Table of mean nearest-neighbour distance, density and formation energy for 7 crystals that contain arsenic. The calculations were done in GPAW with r2SCAN.

| crystal | mean nearest-neighbour distance (Å) | density (g/cm³) | formation energy (eV/atom) |
|---|---|---|---|
| LiCdAs (half-Heusler) | 2.72 | 5.21 | −0.5865 |
| AlIn2Sb2As (Imm2) | 2.62 | 5.22 | −0.3068 |
| Ga3InSbAs3 (Cm) | 2.51 | 5.42 | −0.3706 |
| In3AsPN (P3m1) | 2.39 | 5.62 | −0.1122 |
| AlInAuAs3 (Cm) | 2.50 | 6.21 | −0.1628 |
| IrPbAsP (P3m1) | 2.41 | 8.41 | −0.0611 |
| TaNbAsP (Cm) | 2.56 | 9.46 | −0.8904 |

Roughly speaking, formation energy runs against mean nearest-neighbour distance: a larger mean nearest-neighbour distance mostly goes with a lower formation energy. Compare LiCdAs with TaNbAsP: mean nearest-neighbour distance is 2.72 Å and 2.56 Å, formation energy is −0.5865 eV/atom and −0.8904 eV/atom. So LiCdAs has the larger mean nearest-neighbour distance but the higher formation energy.

Mean formation energy: −0.2381 eV/atom for the 4 crystals that contain indium, −0.5127 eV/atom for all others. Of all crystals in the table, IrPbAsP has the highest formation energy (−0.0611 eV/atom) and TaNbAsP the lowest formation energy (−0.8904 eV/atom).